### A table of elemental crystals with their density and volume per atom

The table covers 14 elemental crystals. Its columns give the density and volume per atom, computed with TPSS in VASP 6.6.1.

\begin{tabular}{lrrr}
\hline
crystal & structure & density (g/cm³) & volume per atom (Å³) \\
\hline
Sb & I4\_1/amd & 6.97 & 29.0 \\
Sn & P6/mmm & 7.13 & 27.6 \\
C & Ia-3 & 3.56 & 5.6 \\
Th & fcc & 12.15 & 31.7 \\
C & diamond & 3.50 & 5.7 \\
Au & bcc & 18.66 & 17.5 \\
Te & P3\_121 & 6.11 & 34.7 \\
Si & P6\_3/mmc & 2.31 & 20.2 \\
Si & Ia-3 & 2.56 & 18.2 \\
Sn & I4/mmm & 7.32 & 26.9 \\
Ge & P6\_3/mmc & 5.08 & 23.8 \\
Pd & bcc & 11.78 & 15.0 \\
Sn & diamond & 5.45 & 36.2 \\
Sb & bcc & 7.59 & 26.6 \\
\hline
\end{tabular}

Knowing the density of a crystal here does not help to guess its volume per atom. Density is the mean atomic mass divided by the volume per atom. With mass in u and volume in Å³, multiply by 1.6605 to get g/cm³. For the 3 crystals that contain tin, the volume per atom averages 30.2 Å³. For all the others it averages 20.7 Å³. Of all the crystals here, Sn (diamond) has the largest volume per atom: 36.2 Å³. At the other end sits C (Ia-3), with 5.6 Å³.